## Calculated formation energy and minimum direct gap of crystals that contain lithium

Listed below are the formation energy and minimum direct gap of 14 crystals that contain lithium, as calculated with PBE in CP2K.

```
crystal     structure  formation energy (eV/atom)  minimum direct gap (eV)
NaLiBi2O6          R3                       −1.11                    1.313
LiO          P6_3/mmc                       −1.42                    2.071
Li2TaNbO6        Amm2                       −2.54                    3.373
Li6IClO2       P4/mmm                       −1.69                    4.328
LiAgCl2        Pmn2_1                       −1.19                    2.323
KLiNb2O6           R3                       −2.50                    2.705
LiAsSe2          R-3m                       −0.54                    1.160
Li2MgNb2O7     I4/mmm                       −2.39                    2.078
LiInSe2        Pna2_1                       −0.88                    1.588
LiSn2BiO6      P4/mmm                       −1.26                    2.419
Li4PdPtF12       R-3m                       −1.91                    1.645
SrLiIn3P4       P-43m                       −0.42                    0.295
LiCl         wurtzite                       −1.87                    5.884
Li2Cu2SnS4      I-42m                       −0.46                    0.239
```

- On the whole, formation energy and minimum direct gap move in opposite directions: where the formation energy is higher, the minimum direct gap tends to be smaller.
- For LiSn2BiO6 and Li4PdPtF12 the tendency is reversed: formation energy −1.26 eV/atom against −1.91 eV/atom, minimum direct gap 2.419 eV against 1.645 eV, so LiSn2BiO6 has the higher formation energy but the larger minimum direct gap.
- With a formation energy of −1.69 eV/atom against −2.39 eV/atom for Li2MgNb2O7, Li6IClO2 has the higher formation energy of the two. Here too the tendency fails, since the minimum direct gap of Li6IClO2 (4.328 eV) is larger than that of Li2MgNb2O7 (2.078 eV).
- Averaged over the 3 crystals that contain niobium, the formation energy is −2.48 eV/atom, against −1.16 eV/atom for the rest.
- At the top end of the formation energy range stands SrLiIn3P4 with −0.42 eV/atom. The bottom end is Li2TaNbO6 with −2.54 eV/atom.